### Volume per atom and effective electron mass of crystals that contain tin

The table below lists the volume per atom and effective electron mass of 8 crystals that contain tin, calculated with PBE in the unnamed plane-wave code. Unlike the other columns, the mean atomic mass came directly from the composition.

```
crystal,structure,volume per atom (Å³),mean atomic mass (u),electron mass (mₑ)
Ba4HgSnS6,P-3m1,29.700,88.4,0.74
MgSnBi2O6,Cm,14.460,65.7,0.70
Sr2ZrSnO6,P4mm,14.199,48.1,0.32
Si2SnC,Pmn2_1,18.183,46.7,0.32
Ge2SnN4,R3m,11.422,45.7,0.12
Zn2SnO4,spinel,11.988,44.8,0.16
LiInSnO4,Pmc2_1,12.547,43.5,0.27
SnSiO4,P2,15.641,35.1,0.53
```

The upper end of the volume per atom range was 29.700 Å³, for Ba4HgSnS6. The lower end was 11.422 Å³, for Ge2SnN4. Crystals with a larger volume per atom generally had a larger effective electron mass as well. Against the tendency, Si2SnC shows a larger volume per atom than MgSnBi2O6 (18.183 Å³ vs. 14.460 Å³), while its effective electron mass is smaller (0.32 mₑ vs. 0.70 mₑ). A pair with almost equal volume per atom but distinct effective electron mass was MgSnBi2O6 and Sr2ZrSnO6: 14.460 Å³ and 14.199 Å³, against 0.70 mₑ and 0.32 mₑ. The 5 crystals that contain oxygen had a mean volume per atom of 13.767 Å³, the others one of 19.768 Å³.